In the table that follows, 10 crystals that contain gallium are listed together with their Debye temperature, formation energy and estimated Vickers hardness, as calculated with PBEsol in VASP 6.6.1.

\begin{tabular}{lrrrr}
\hline
crystal & structure & elastic Debye temperature (K) & formation energy (eV/atom) & estimated Vickers hardness (GPa) \\
\hline
Al2GaInSb2As2 & Pm & 273.76 & -0.19 & 4.49 \\
Al2GaP3 & P3m1 & 489.57 & -0.52 & 7.25 \\
Al2GaInSb4 & P-42m & 246.94 & -0.09 & 4.04 \\
Ga3InAs4 & P-43m & 296.89 & -0.27 & 5.45 \\
AlGa2As3 & Cm & 346.22 & -0.35 & 6.33 \\
Ga2AsP & P-4m2 & 377.88 & -0.35 & 7.25 \\
Al3GaSb4 & Pm & 270.67 & -0.10 & 4.33 \\
AlGaSbP & Pmm2 & 337.48 & -0.23 & 5.61 \\
GaAlN2 & P3m1 & 727.96 & -1.07 & 17.06 \\
Ga4Sb2AsP & P-42m & 300.79 & -0.19 & 5.59 \\
\hline
\end{tabular}

In general, a higher Debye temperature is accompanied by a lower formation energy, although the relation is not strict. An exception is provided by AlGaSbP and Ga3InAs4. The Debye temperature is higher for AlGaSbP, at 337.48 K compared with 296.89 K, yet the formation energy of AlGaSbP is higher, at -0.23 eV/atom compared with -0.27 eV/atom. Among the crystals listed, Al2GaInSb4 has the highest formation energy, at -0.09 eV/atom, whereas the lowest formation energy, -1.07 eV/atom, belongs to GaAlN2.